Calculated density, mean nearest-neighbour distance and effective hole mass for crystals that contain tin

For 16 crystals that contain tin, we calculated the density, mean nearest-neighbour distance and effective hole mass with r2SCAN, using VASP 6.6.1. The results are collected in the following table.

```
crystal,density (g/cm³),mean nearest-neighbour distance (Å),hole mass (mₑ)
Cs2SnAs2 (Ibam),4.37,3.107,1.0
SiGe2SnO8 (Imm2),6.03,1.844,1.3
NaBeAgSnSe4 (I-4),4.72,2.420,1.0
MgSc2SnO6 (Imm2),4.55,2.018,1.3
HfSnPb2O6 (Pmm2),9.59,2.108,0.9
SnSiO4 (Cmmm),5.92,1.833,1.4
CdHgSnSe3 (P3m1),5.78,2.703,0.6
ZrIn2SnO6 (R32),6.62,2.085,1.8
BaZr2SnO6 (Cmcm),6.01,2.193,0.7
Ba2ZrSnO6 (P4/mmm),6.64,2.245,1.4
Sc2SnTe4 (I-4m2),5.46,2.911,0.4
Ba3TiSn2O9 (P4/mmm),6.80,2.192,1.8
LiAlSn (half-Heusler),3.86,2.772,0.1
HfTiSn2O8 (Imm2),6.93,2.007,1.7
Ge3Sn3N8 (C2),6.24,1.888,1.5
TiSn3S8 (R-3m),4.00,2.511,1.0
```

- On the whole, a larger mean nearest-neighbour distance tends to come with a smaller effective hole mass.
- This does not hold for Ba3TiSn2O9 and SiGe2SnO8. The mean nearest-neighbour distance of Ba3TiSn2O9 is larger (2.192 Å against 1.844 Å), but its effective hole mass of 1.8 mₑ is larger than the 1.3 mₑ of SiGe2SnO8.
- The 9 crystals that contain oxygen have a mean effective hole mass of 1.4 mₑ, while the others average 0.8 mₑ.